I ran TPSS calculations in VASP for 6 crystals of space group Amm2 that contain oxygen, and the table gives the resulting band gap and effective electron mass. These values refer to structures relaxed beforehand with PBE. The mean atomic mass follows from the formula alone and was not calculated.

| crystal | mean atomic mass (u) | band gap (eV) | electron mass (mₑ) |
|---|---|---|---|
| Ba3ZrSnPbO9 | 64.9 | 0.91 | 0.253 |
| ZrHf2MoO8 | 56.0 | 0.99 | 1.153 |
| TaSbO5 | 54.7 | 1.17 | 0.463 |
| ZrHf2GeO8 | 54.1 | 2.60 | 0.699 |
| ZrHf2SnO8 | 57.9 | 3.06 | 0.599 |
| ZrHf2SiO8 | 50.4 | 3.71 | 1.028 |

Ba3ZrSnPbO9 shows the smallest band gap (0.91 eV), and ZrHf2SiO8 the largest (3.71 eV). The mean atomic mass and the band gap broadly move in opposite directions. Crystals with a higher mean atomic mass mostly have a smaller band gap.

This does not hold for ZrHf2SnO8 and TaSbO5. Although the mean atomic mass of ZrHf2SnO8 is higher (57.9 u compared with 54.7 u), its band gap is larger (3.06 eV compared with 1.17 eV). Going down the group in the series ZrHf2SiO8 3.71 eV, ZrHf2GeO8 2.60 eV, ZrHf2SnO8 3.06 eV, the band gap does not change in one direction.